For 7 crystals that contain oxygen, the table gives band gaps as calculated with PBE+D3(BJ) in GPAW 26.7.0. All structures come from an earlier relaxation with PBE, a different method. The mean atomic mass needs no calculation of the crystal, since the formula fixes it.

```
crystal,band gap (eV),mean atomic mass (u)
GeSnO4 (P2_1/c),0.739,42.56
HgBiO2 (P6_3/mmc),0.000,110.39
Na2SO (P31m),1.063,23.51
ZnCdO2 (P4/mmm),0.000,52.45
SnO2 (I4/m),1.715,50.24
Cu2O (Pn-3m),0.486,47.70
ZnGeO3 (C2/c),2.213,37.20
```

In most cases, the band gap is smaller where the mean atomic mass is higher. Against the trend, the band gap of SnO2 (1.715 eV) is larger than that of GeSnO4 (0.739 eV), even though the mean atomic mass of SnO2 is higher, 50.24 u against 42.56 u.